Using VASP 6.6.1 at the PBEsol level, I obtained the surface energy and work function of 7 films with (010) faces, as listed below.

| crystal | crystal structure | film | surface energy (J/m²) | work function (eV) |
|---|---|---|---|---|
| InSn(010) | C2/m | 6.7 Å | 0.4 | 4.0 |
| BaN2(010) | C2/c | 8.7 Å | 0.7 | 1.8 |
| PdSn(010) | Pnma | 7.8 Å | 1.2 | 4.5 |
| RhIrO4(010) | Cmmm | 9.5 Å | 1.4 | 6.2 |
| PdPtGe2(010) | P2_1/m | 7.3 Å | 1.4 | 4.7 |
| Rh2Sn(010) | Pnma | 8.4 Å | 1.8 | 4.6 |
| W3Mo(010) | Cmmm | 6.7 Å | 3.5 | 4.9 |

I find the highest surface energy for W3Mo(010) (3.5 J/m²) and the lowest for InSn(010) (0.4 J/m²). In most cases, the crystal with the larger work function also has the higher surface energy. Not every pair follows this. For RhIrO4(010) the work function is 6.2 eV and for Rh2Sn(010) it is 4.6 eV, so RhIrO4(010) has the larger work function, yet the surface energy of RhIrO4(010), 1.4 J/m², is lower than that of Rh2Sn(010), 1.8 J/m².